### Calculated band gap and mean nearest-neighbour distance of single layers

We calculated the band gap and mean nearest-neighbour distance of 14 single layers with AM05 in SIESTA. The results are collected in the table.

```
crystal,band gap (eV),mean nearest-neighbour distance (Å)
HfNbTe2Se2,0.000,2.68
TiClO,0.000,2.13
HfTiTe2Se2,0.000,2.65
ReTe2,0.000,2.70
AgF,0.000,2.39
CuSbBr4,0.530,2.73
AgSbBr4,1.322,2.82
GeS,1.348,2.40
GaIn5Te2Se4,1.405,2.66
Ga2SeS,2.341,2.42
ZnCd3I8,2.454,2.93
ZnCd3Br8,3.629,2.71
ZnCd3F8,4.021,2.17
ZnCd3Cl8,4.303,2.56
```

Of the crystals in the table, 4 contain cadmium. Their mean band gap is 3.602 eV, while the others average 0.695 eV. No clear link between the band gap and the mean nearest-neighbour distance is apparent in these data.